For 6 films with (001) faces that contain tin, I calculated the work function and surface energy with LDA in VASP, and the results are in the table below.

```
crystal         crystal structure    film  work function (eV)  surface energy (J/m²)
BaGe2Sn(001)                 Cmcm   7.8 Å                4.08                  0.679
PtSn4(001)                   Ccce  12.7 Å                4.50                  0.871
Ni3Sn2Sb2(001)               C2/m  15.1 Å                4.43                  0.918
Ag2PdSn(001)                 Pmmn  10.3 Å                4.85                  1.097
Ni3Sn4(001)                  C2/m   9.9 Å                4.57                  1.160
RhSn(001)                   P2_13   5.1 Å                4.68                  1.270
```

Looking at surface energy, RhSn(001) comes out highest at 1.270 J/m² and BaGe2Sn(001) lowest at 0.679 J/m². Where the work function is larger, the surface energy tends to be higher too. Against this, PtSn4(001) has a larger work function than Ni3Sn2Sb2(001) (4.50 eV against 4.43 eV), while its surface energy is lower: 0.871 J/m² against 0.918 J/m².